**Density of states near the Fermi level, Debye temperature and band gap of crystals that contain titanium: calculated values**

For 6 crystals that contain titanium, the density of states near the Fermi level, Debye temperature and band gap were calculated with PBE, using Quantum ESPRESSO 7.5. The results are collected in the following table.

| crystal | structure | DOS within 0.2 eV of the Fermi level (states/eV per atom) | elastic Debye temperature (K) | band gap (eV) |
|---|---|---|---|---|
| TiTaAl5Co | P4/mmm | 0.601 | 496 | 0.00 |
| Ti4CN3 | Pm-3m | 0.366 | 963 | 0.00 |
| Hf3TiN4 | Pm-3m | 0.383 | 551 | 0.00 |
| Ti3CdC | Pm-3m | 0.723 | 549 | 0.00 |
| TiP | rock salt | 0.660 | 587 | 0.00 |
| TiTaCN | P4/mmm | 0.353 | 662 | 0.00 |

As a tendency, the density of states near the Fermi level decreased across the table as the Debye temperature increased. An exception was found in Ti4CN3 and TiTaCN. Although the Debye temperature was higher for Ti4CN3 (963 K) than for TiTaCN (662 K), the density of states near the Fermi level of Ti4CN3 was higher: 0.366 states/eV per atom against 0.353 states/eV per atom.

Among the crystals of the table, Ti4CN3 had the highest Debye temperature, at 963 K, and TiTaAl5Co the lowest, at 496 K. Although Hf3TiN4 and Ti3CdC hardly differed in Debye temperature (551 K against 549 K), they differed clearly in density of states near the Fermi level, which was 0.383 states/eV per atom for Hf3TiN4 and 0.723 states/eV per atom for Ti3CdC. Measured band gaps are usually larger than those calculated with PBE.